Calculated mean nearest-neighbour distance, layer spacing and energy above the bulk for sheets that contain iodine

The table lists mean nearest-neighbour distance, layer spacing and energy above the bulk for 12 sheets that contain iodine, calculated with MACE-MPA-0+D3(BJ) in MACE.

| crystal | form | mean nearest-neighbour distance (Å) | layer spacing (Å) | energy above the bulk (J/m²) |
|---|---|---|---|---|
| SI2O6 | 2 layers | 1.7195 | 4.31 | 0.41 |
| NiI2 | 2 layers | 2.7058 | 6.54 | 0.33 |
| Ag4I2BrCl | 2 layers | 2.7458 | 5.99 | 0.30 |
| Sb2SeSI2 | 2 layers | 2.7559 | 10.23 | 0.48 |
| HgI2 | 2 layers | 2.8489 | 6.05 | 0.20 |
| TeI | 2 layers | 2.9059 | 7.77 | 0.31 |
| SnPbI6 | 2 layers | 2.9447 | 6.66 | 0.20 |
| CdGeI4 | 3 layers | 2.9949 | 6.87 | 0.21 |
| CdI2 | 2 layers | 3.0070 | 6.77 | 0.23 |
| CdPbI4 | 2 layers | 3.0666 | 6.80 | 0.21 |
| BiI3 | 2 layers | 3.0895 | 6.80 | 0.21 |
| PbI2 | 3 layers | 3.2500 | 7.02 | 0.19 |

In most cases, the energy above the bulk decreases as the mean nearest-neighbour distance increases. One exception is CdI2 compared with HgI2: its mean nearest-neighbour distance is larger (3.0070 Å against 2.8489 Å), but its energy above the bulk is higher (0.23 J/m² against 0.20 J/m²).

Likewise, CdPbI4 combines a larger mean nearest-neighbour distance than SnPbI6 (3.0666 Å versus 2.9447 Å) with a higher energy above the bulk (0.21 J/m² versus 0.20 J/m²). Similar mean nearest-neighbour distance does not mean similar energy above the bulk: NiI2 and Sb2SeSI2 have 2.7058 Å and 2.7559 Å, but 0.33 J/m² and 0.48 J/m².